None of the numbers in this table were measured. They are the formation energy, mean nearest-neighbour distance, effective electron mass and band gap of 6 crystals of space group C2/m that contain nitrogen, computed with rev-vdW-DF2 in VASP.

| crystal | formation energy (eV/atom) | mean nearest-neighbour distance (Å) | electron mass (mₑ) | band gap (eV) |
|---|---|---|---|---|
| GaB3N4 | −0.757 | 1.514 | 0.71 | 1.5 |
| AlB2N3 | −1.033 | 1.499 | 0.64 | 2.9 |
| GaB2N3 | −0.746 | 1.499 | 0.60 | 2.2 |
| AlPN2 | −0.632 | 1.718 | 0.59 | 1.3 |
| B2SbN3 | −0.432 | 1.556 | 0.58 | 0.7 |
| B2PN | −0.291 | 1.562 | 0.24 | 0.4 |

- As a rule of thumb, the band gap runs against the formation energy here. A crystal whose formation energy is higher mostly has a band gap that is smaller.
- Compare GaB2N3 and GaB3N4: the formation energy is higher for GaB2N3 (−0.746 eV/atom, against −0.757 eV/atom), while the band gap is larger (2.2 eV, against 1.5 eV).
- No crystal here exceeds AlB2N3 in band gap, which reaches 2.9 eV, and none falls below B2PN, at 0.4 eV.